# Calculated band gap, effective hole mass and effective electron mass for crystals that contain barium

This report covers 10 crystals that contain barium. Their band gap, effective hole mass and effective electron mass were obtained from WC calculations carried out with SIESTA. The crystal structures were relaxed beforehand with PBE, a different method from the one used for these values. We list the mean atomic mass as well, but it is fixed by the formula and not computed in these runs.

| crystal | structure | band gap (eV) | hole mass (mₑ) | electron mass (mₑ) | mean atomic mass (u) |
|---|---|---|---|---|---|
| Ba2SrHf3O9 | P-3m1 | 3.46 | 1.21 | 0.5 | 69 |
| Ba4Hf5PbO15 | P4/mmm | 3.25 | 1.76 | 1.0 | 76 |
| Ba2SrZr3O9 | P-3m1 | 3.03 | 1.22 | 0.5 | 52 |
| Ba3ZrTi2O9 | Amm2 | 2.60 | 1.45 | 0.8 | 50 |
| Ba2SrTi3O9 | P3m1 | 2.37 | 1.39 | 1.2 | 43 |
| BaTiO3 | C222_1 | 2.12 | 1.76 | 0.8 | 47 |
| BaPbSeS | R3m | 1.66 | 0.41 | 0.2 | 114 |
| Ba2TaGaO6 | P4/mmm | 1.12 | 1.37 | 0.4 | 62 |
| Ba2LaNbS6 | C2/m | 0.63 | 1.36 | 0.4 | 70 |
| Ba2NbInO6 | P4/mmm | 0.35 | 0.64 | 0.4 | 58 |

The effective electron mass and the effective hole mass broadly move together here. Where the effective electron mass is larger, the effective hole mass is mostly larger too. The tendency does not hold for Ba2SrHf3O9 and Ba2TaGaO6. The effective electron mass of Ba2SrHf3O9 is larger, 0.5 mₑ compared with 0.4 mₑ, but its effective hole mass, 1.21 mₑ, is smaller than that of Ba2TaGaO6, 1.37 mₑ. Another exception appears when Ba2SrTi3O9 is compared with BaTiO3. Although Ba2SrTi3O9 has the larger effective electron mass of the two (1.2 mₑ versus 0.8 mₑ), its effective hole mass of 1.39 mₑ is smaller than the value of 1.76 mₑ found for BaTiO3. If we split the table into the 3 crystals that contain titanium and the rest, the mean effective hole mass comes out at 1.53 mₑ and 1.14 mₑ respectively.